Point defects in crystals that contain copper and their calculated outward shift of the neighbours and maximum shift of a host atom

This table covers 10 point defects in crystals that contain copper. For each crystal it gives the outward shift of the neighbours and maximum shift of a host atom. The values come from calculations with PBEsol, run in VASP.

| crystal | crystal structure | defect | mean outward shift of neighbours (Å) | max. shift of a host atom (Å) |
|---|---|---|---|---|
| Ta2Cu3Ag | P3m1 | Ag-on-Ta antisite (next to 6 Cu and 6 Ta), cell of 24 atoms | 0.00 | 0.1 |
| CuIr | WC type | Ir vacancy, cell of 35 atoms | −0.02 | 0.1 |
| Al4CuRu | I422 | Ru-on-Cu antisite, cell of 24 atoms | 0.00 | 0.1 |
| Al3Ni2Cu | P4mm | Cu-on-Al antisite (next to 8 Al, 1 Cu and 5 Ni), cell of 24 atoms | −0.02 | 0.1 |
| Al6CoCu2Ag | P3m1 | Co-on-Cu antisite (next to 8 Al and 3 Co), cell of 30 atoms | −0.05 | 0.1 |
| CoCuAg2 | Cm | Co-on-Ag antisite (next to 7 Ag, 3 Co and 2 Cu), cell of 24 atoms | −0.07 | 0.2 |
| GaCuSe2 | I-42d | Ga vacancy, cell of 31 atoms | −0.16 | 0.2 |
| Al2Cu | CdI2 type | Cu vacancy, cell of 26 atoms | 0.01 | 0.1 |
| Cu2HgSnSe4 | I-42m | Se vacancy, cell of 31 atoms | −0.41 | 2.3 |
| GaCuI4 | I-4 | Ga vacancy, cell of 29 atoms | −0.37 | 0.6 |

Crystals with a larger outward shift of the neighbours mostly have a smaller maximum shift of a host atom. The Cu vacancy in Al2Cu has the largest outward shift of the neighbours in the table, at 0.01 Å. The Se vacancy in Cu2HgSnSe4 has the smallest, at −0.41 Å.